### Computed density of states near the Fermi level and mean nearest-neighbour distance of crystals of four elements

We calculated density of states near the Fermi level and mean nearest-neighbour distance for 9 crystals of four elements with LDA in SIESTA, and the results are collected in the table below. The average atomic mass needs no calculation of this kind, since the formula fixes it.

| crystal | structure | DOS within 0.2 eV of the Fermi level (states/eV per atom) | mean atomic mass (u) | mean nearest-neighbour distance (Å) |
|---|---|---|---|---|
| In4BSb3As2 | R3m | 0.07 | 99 | 2.561 |
| Hf2Si3GeC4 | R3m | 0.17 | 56 | 1.990 |
| GaGe2SbTe5 | P3m1 | 0.27 | 108 | 2.903 |
| SrCu3AuSb2 | R3m | 0.30 | 103 | 2.686 |
| Ti4NbC2N3 | R3m | 0.37 | 35 | 2.114 |
| Zr2Si3Sn2C3 | R3m | 0.39 | 54 | 2.175 |
| Cu2IrReN6 | R-3 | 0.58 | 59 | 1.927 |
| TaSnPbC | R3m | 0.59 | 130 | 2.292 |
| Cs2NiAsI | Ima2 | 0.73 | 105 | 2.822 |

We could not find any clear link between mean atomic mass and density of states near the Fermi level in these results. The highest density of states near the Fermi level in the table belongs to Cs2NiAsI, at 0.73 states/eV per atom, and the lowest to In4BSb3As2, at 0.07 states/eV per atom.